**Results for point defects in crystals that contain magnesium: maximum gap near the Fermi level, distance to the site's neighbours and change in volume per atom**

We calculated the maximum gap near the Fermi level, distance to the site's neighbours and change in volume per atom of 10 point defects in crystals that contain magnesium with PBE, using VASP 6.6.1, and collect the values below.

```
crystal,crystal structure,defect,max. gap near the Fermi level (eV),mean distance to neighbours (Å),change in volume (%)
MgCdTeS,Cm,"25% Al, −0.5% biaxial strain in the (11-20) plane",0.913,2.6007,-0.923
MgCd2Te2S,Imm2,"10% Al, +2% biaxial strain in the (100) plane",0.588,2.5196,-0.709
Mg2CdO3,I-4m2,10% Cu,0.293,2.0173,-0.234
SrMg2As2,P-3m1,"Li-doped, −3% biaxial strain in the (0001) plane, cell of 30 atoms",1.262,2.6631,-0.001
Mg2TiGeO6,R3,"Cu-doped, cell of 40 atoms",1.816,2.1395,0.074
Mg3Te2Se,P6_3mc,"Ga-doped, cell of 36 atoms",1.511,2.7704,0.311
SrMg2N2,P-3m1,5.56% Sb,0.663,2.2877,2.075
MgZnO2,Cm,"11.1% La, −2% biaxial strain in the (10-10) plane",1.466,2.2615,3.255
Mg2ZnO3,Immm,"In-doped, cell of 30 atoms",2.233,2.2399,4.286
MgGa4CdO8,F-43m,25% Sn,1.517,2.1584,7.829
```

The maximum gap near the Fermi level is largest for In-doped Mg2ZnO3 at 2.233 eV and smallest for Mg2CdO3 with 10% Cu at 0.293 eV. In most pairs of crystals, the one with the larger maximum gap near the Fermi level also has the larger change in volume per atom.

Cu-doped Mg2TiGeO6 and MgZnO2 with 11.1% La go against this tendency. Cu-doped Mg2TiGeO6 has the larger maximum gap near the Fermi level (1.816 eV against 1.466 eV), yet its change in volume per atom, 0.074 %, is smaller than that of MgZnO2 with 11.1% La, 3.255 %. Among the 4 crystals that contain cadmium, the maximum gap near the Fermi level averages 0.828 eV. Outside this group the average is 1.492 eV. Ga-doped Mg3Te2Se and MgGa4CdO8 with 25% Sn nearly match in maximum gap near the Fermi level (1.511 eV and 1.517 eV). In change in volume per atom they are clearly apart, with 0.311 % for Ga-doped Mg3Te2Se and 7.829 % for MgGa4CdO8 with 25% Sn.